### Calculated lattice parameter c and reflectance at 589 nm of crystals of space group I-42d that contain sulfur

We calculate the lattice parameter c and reflectance at 589 nm of 6 crystals of space group I-42d that contain sulfur with PBEsol, using VASP 6.6.1, and collect the results in the table below.

```
crystal  c (Å)  reflectance at 589 nm (%)
CuBS2     9.01                         29
AlCuS2   10.46                         25
AgGaS2   10.49                         27
CuInS2   11.05                         30
ScCuS2   11.28                         38
ScAgS2   11.65                         30
```

You can see a tendency for the reflectance at 589 nm to be higher where the lattice parameter c is larger. The tendency breaks for AlCuS2 and CuBS2. With 10.46 Å against 9.01 Å, the lattice parameter c of AlCuS2 is larger, yet its reflectance at 589 nm (25 %) is lower than that of CuBS2 (29 %). The lattice parameter c ranges from 9.01 Å for CuBS2 up to 11.65 Å for ScAgS2.